Listed below are density of states near the Fermi level, minimum optical phonon frequency and lattice parameter c of 8 crystals of space group P4_2/mmc. All values were calculated with r2SCAN using the unnamed plane-wave code.

\begin{tabular}{lrrr}
\hline
crystal & DOS within 0.2 eV of the Fermi level (states/eV per atom) & min. optical phonon at Γ (cm⁻¹) & c (Å) \\
\hline
LiPbN & 0.201 & -155 & 6.91 \\
LiPbAs & 0.180 & -128 & 7.08 \\
LiPbP & 0.164 & -127 & 7.07 \\
PtTe & 0.090 & 81 & 6.81 \\
TaW3 & 0.624 & 104 & 5.11 \\
CuSe & 0.348 & 110 & 6.31 \\
NiSe & 0.525 & 131 & 6.07 \\
CuO & 0.554 & 177 & 5.12 \\
\hline
\end{tabular}

Lattice parameter c and minimum optical phonon frequency tend to move in opposite directions in this table. The tendency fails for NiSe and TaW3: lattice parameter c 6.07 Å against 5.11 Å, minimum optical phonon frequency 131 cm⁻¹ against 104 cm⁻¹. The crystal with the larger lattice parameter c, NiSe, has the higher minimum optical phonon frequency. For the 3 crystals that contain lead, the minimum optical phonon frequency averages −137 cm⁻¹. The remaining crystals average 121 cm⁻¹. Where the phonon table shows a negative frequency, the frequency is imaginary and the structure is not stable in this form.